**Formation energy and maximum zone-centre phonon frequency without LO shift of crystals of space group P-43m that contain sulfur**

The formation energy and maximum zone-centre phonon frequency without LO shift of 12 crystals of space group P-43m that contain sulfur are given below. Each value is a calculated result. The calculations used PBEsol in Quantum ESPRESSO.

\begin{tabular}{lrr}
\hline
crystal & formation energy (eV/atom) & max. phonon at Γ, no LO shift (cm⁻¹) \\
\hline
Ag4SO & -0.0196 & 518.52 \\
Cu4SO & -0.2122 & 612.23 \\
TaAu3S4 & -0.3581 & 378.86 \\
Au4SO & 0.0254 & 543.71 \\
VCu3S4 & -0.6369 & 450.38 \\
TaCu3S4 & -0.6303 & 413.12 \\
K4SnS4 & -0.9701 & 330.22 \\
NbCu3S4 & -0.6284 & 432.76 \\
Li3NbS4 & -1.1316 & 483.65 \\
Cs4SeS4 & -0.7515 & 280.71 \\
NbAg3S4 & -0.4823 & 387.45 \\
Li4SO & -1.3213 & 715.80 \\
\hline
\end{tabular}

Knowing the formation energy does not help to predict the maximum zone-centre phonon frequency without LO shift for these crystals.